## The Young's modulus and longitudinal speed of sound of crystals of three elements from calculation

For 9 crystals of three elements, the table gives the Young's modulus and longitudinal speed of sound as calculated with SevenNet-0 in SevenNet 0.13.0.

| crystal | Young's modulus (GPa) | longitudinal speed of sound (km/s) |
|---|---|---|
| MgMnSe2 (Fd-3m) | 72 | 4.6 |
| GaWS4 (C2/m) | 73 | 4.4 |
| ZnGeAs2 (R3m) | 29 | 3.6 |
| ThK2F6 (P-62m) | 46 | 3.7 |
| NbCo2Ru (P4/mmm) | 155 | 5.5 |
| W3Mo2Si10 (C2/m) | 164 | 6.0 |
| Mg3HgO4 (P2/m) | 124 | 5.7 |
| SiSn3O8 (R-3) | 272 | 7.3 |
| Hf3Ge3N8 (Cc) | 116 | 4.9 |

The longitudinal speed of sound is highest for SiSn3O8 (7.3 km/s) and lowest for ZnGeAs2 (3.6 km/s). In general, the longitudinal speed of sound is higher for crystals whose Young's modulus is higher. Against this tendency, GaWS4 has a higher Young's modulus than MgMnSe2 (73 GPa and 72 GPa) and still a lower longitudinal speed of sound (4.4 km/s and 4.6 km/s).